Calculated here with GFN1-xTB in tblite 0.8.0: mean nearest-neighbour distance and density of 9 crystals of four elements, one row per crystal. Mean atomic mass comes from the chemical formula, not from the calculations.

| crystal | structure | mean nearest-neighbour distance (Å) | density (g/cm³) | mean atomic mass (u) |
|---|---|---|---|---|
| Al6SbAsP4 | Cm | 2.3878 | 3.061 | 40 |
| AlB4As2P3 | R3m | 2.0494 | 3.675 | 31 |
| AlGaAsP | Pc | 2.4035 | 3.785 | 51 |
| AlGaIn2P4 | Pc | 2.4317 | 3.913 | 56 |
| Al4Ga3As6P | Cm | 2.4183 | 4.214 | 57 |
| Al2Ga5As5P2 | R3m | 2.4431 | 4.342 | 60 |
| Al5Ga2Sb2As5 | R3m | 2.4624 | 4.484 | 64 |
| AlGa2InAs4 | P-4m2 | 2.4695 | 5.055 | 73 |
| Ga3In4AsN6 | R3m | 2.1523 | 6.133 | 59 |

Sorting by mean nearest-neighbour distance roughly sorts by mean atomic mass as well, with a larger mean nearest-neighbour distance usually meaning a higher mean atomic mass. Compared with Ga3In4AsN6, AlGaAsP has a larger mean nearest-neighbour distance, 2.4035 Å against 2.1523 Å, and nevertheless a lower mean atomic mass, 51 u against 59 u. Range of mean nearest-neighbour distance: from 2.0494 Å for AlB4As2P3 up to 2.4695 Å for AlGa2InAs4. Caveat: calculations of this kind say nothing about whether each of these crystals can be made. Some exist only on paper.